For 6 films with (10-10) faces, the electron affinity, ionisation energy and band gap were calculated with PBE using GPAW 26.7.0, and the values are given below. Before the values were calculated, the structures were relaxed with PBEsol.

```
crystal           crystal structure                     film  electron affinity (eV)  ionisation energy (eV)  band gap (eV)
SiC(10-10)                   P6_3mc         10.7 Å, H-capped                     2.4                   5.006          2.564
ScGa2InO6(10-10)              P-3m1                    5.7 Å                     4.6                   6.769          2.165
ZnS(10-10)                 wurtzite                    6.6 Å                     3.5                   5.949          2.429
CdSe(10-10)                       –  11 Å, Se at the surface                     4.4                   5.681          1.236
LiAuF6(10-10)                   R-3                    5.8 Å                     7.2                   7.773          0.541
ZnTe(10-10)                  P6_422                    6.2 Å                     3.6                   4.705          1.060
```

Of all entries, SiC(10-10) has the largest band gap, at 2.564 eV, while LiAuF6(10-10) has the smallest, at 0.541 eV. Where the band gap is larger, the electron affinity is mostly smaller. One exception is given by ScGa2InO6(10-10), whose band gap (2.165 eV) is larger than that of ZnTe(10-10) (1.060 eV) while its electron affinity (4.6 eV) is larger than that of ZnTe(10-10) (3.6 eV).